## Formation energy and minimum optical phonon frequency for crystals that contain selenium

This table collects 9 crystals that contain selenium together with their formation energy and minimum optical phonon frequency. The values come from calculations with rVV10, run in the unnamed plane-wave code. Unlike the other columns, the mean atomic mass is not calculated from the crystal structure but from the formula alone.

| crystal | structure | formation energy (eV/atom) | mean atomic mass (u) | min. optical phonon at Γ (cm⁻¹) |
|---|---|---|---|---|
| HfTeSe | C2/m | -1.0149 | 128.35 | 52 |
| Ga4Te3Se | Pm | -0.3754 | 92.58 | 45 |
| NiSe2 | CdI2 type | -0.2584 | 72.21 | 116 |
| H3Se2C4NO | P-1 | -0.0992 | 21.73 | 32 |
| W4Te3Se3S2 | P3m1 | -0.3366 | 118.27 | 14 |
| WSe2 | P6_3mc | -0.4549 | 113.93 | 10 |
| NbPt3Se4S4 | P2/m | -0.4536 | 93.52 | -118 |
| GeSnSe4 | P-3m1 | -0.1745 | 84.54 | 25 |
| GaAsP2Se6 | R3 | -0.0874 | 68.04 | 33 |

Of all the crystals in the table, GaAsP2Se6 has the highest formation energy, -0.0874 eV/atom, and HfTeSe has the lowest, -1.0149 eV/atom. There is a tendency here: a higher formation energy usually goes along with a lower mean atomic mass. The trend is not followed by W4Te3Se3S2 and NbPt3Se4S4. The formation energy of W4Te3Se3S2 is higher (-0.3366 eV/atom, against -0.4536 eV/atom for NbPt3Se4S4), while the mean atomic mass of W4Te3Se3S2, at 118.27 u, is higher than the 93.52 u of NbPt3Se4S4. The 3 crystals that contain tellurium have a mean formation energy of -0.5756 eV/atom. For the others, the mean is -0.2547 eV/atom.

Phonon tables like this one list imaginary frequencies as negative values. Whenever one appears, the structure is not stable in this form.